Computed minimum direct gap, Debye temperature and shear modulus of crystals that contain phosphorus

Below are the minimum direct gap, Debye temperature and shear modulus of 12 crystals that contain phosphorus. None of these numbers are measured. They come from r2SCAN calculations done in the unnamed code.

\begin{tabular}{lrrrr}
\hline
crystal & structure & minimum direct gap (eV) & elastic Debye temperature (K) & shear modulus (GPa) \\
\hline
Al3CuP2Te2 & P-4m2 & 0.87 & 346 & 36.22 \\
In5AsP4 & I-4 & 0.83 & 291 & 33.19 \\
Ga6PN5 & P31m & 1.77 & 589 & 97.82 \\
Ga6Sb3AsP2 & Pmm2 & 0.49 & 323 & 41.98 \\
InBSbP & R3m & 0.80 & 360 & 49.12 \\
B6PN5 & Cm & 2.37 & 1638 & 304.75 \\
HgP4 & P2\_1/c & 0.89 & 250 & 21.93 \\
In4As3P & P-43m & 0.30 & 260 & 30.17 \\
NaMgP & P4/nmm & 2.30 & 417 & 24.96 \\
AlInP2 & I-42d & 2.00 & 396 & 42.45 \\
CdP4 & P2\_1/c & 0.81 & 353 & 32.40 \\
Ga3As2P & I-4m2 & 1.38 & 379 & 50.89 \\
\hline
\end{tabular}

In most cases, a crystal whose Debye temperature is higher also has a shear modulus that is higher. NaMgP goes against this. Its Debye temperature is higher than that of Ga6Sb3AsP2 (417 K against 323 K), yet its shear modulus is lower (24.96 GPa against 41.98 GPa).